## Data for crystals that contain boron: calculated effective electron mass, effective hole mass and band gap

We calculated the effective electron mass, effective hole mass and band gap of 6 crystals that contain boron with r2SCAN. The calculations were run in VASP, and the results are collected in the table below. Before these calculations, the structures had been relaxed with another method, PBE.

| crystal | electron mass (mₑ) | hole mass (mₑ) | band gap (eV) |
|---|---|---|---|
| AlB5N6 (P31m) | 0.4 | 0.7 | 5.706 |
| YAl4BN6 (P3m1) | 1.7 | 0.9 | 3.024 |
| Al2InBN4 (P3m1) | 0.3 | 0.7 | 1.508 |
| GaInBN3 (P3m1) | 0.2 | 0.5 | 1.041 |
| Al2Ga2BP5 (R3m) | 0.2 | 0.3 | 0.996 |
| B2PN (P3m1) | 0.4 | 0.3 | 0.642 |

The band gap and the effective hole mass tend to go together here. Where the band gap is larger, the effective hole mass is mostly larger as well. Compare AlB5N6 with YAl4BN6: the band gap of AlB5N6 is larger (5.706 eV against 3.024 eV), while its effective hole mass is smaller (0.7 mₑ against 0.9 mₑ). This runs against the tendency. The band gap ranges from 0.642 eV for B2PN to 5.706 eV for AlB5N6.